## The electron affinity, ionisation energy and band gap of films that contain arsenic

Collected here are the electron affinity, ionisation energy and band gap of 7 films that contain arsenic, as obtained from HSE06 calculations in VASP. Prior to the calculations reported here, each structure was relaxed with PBEsol.

| crystal | crystal structure | film | electron affinity (eV) | ionisation energy (eV) | band gap (eV) |
|---|---|---|---|---|---|
| In3Sb2As(100) | I-4m2 | 6.8 Å | 4.28 | 4.969 | 0.69 |
| Ga2AsP(110) | – | 8 Å, As at the surface | 3.78 | 5.419 | 1.64 |
| Al5Sb3As2(100) | I-4m2 | 4.2 Å | 3.56 | 5.544 | 1.98 |
| BiAsO4(001) | I4_1/a | 5.8 Å | 4.15 | 8.159 | 4.01 |
| Al5As2P3(11-20) | R3m | 3.9 Å | 3.51 | 6.356 | 2.84 |
| AlInAsP(11-20) | P3m1 | 8.2 Å | 3.54 | 5.888 | 2.35 |
| Al4SbAs2P(010) | Cm | 4.1 Å | 3.51 | 6.033 | 2.52 |

The ionisation energy spans from 4.969 eV for In3Sb2As(100) up to 8.159 eV for BiAsO4(001). Ordering the entries by band gap reproduces their order by ionisation energy exactly. A mean ionisation energy of 5.515 eV is found for the 3 crystals that contain antimony, compared with 6.455 eV for the others.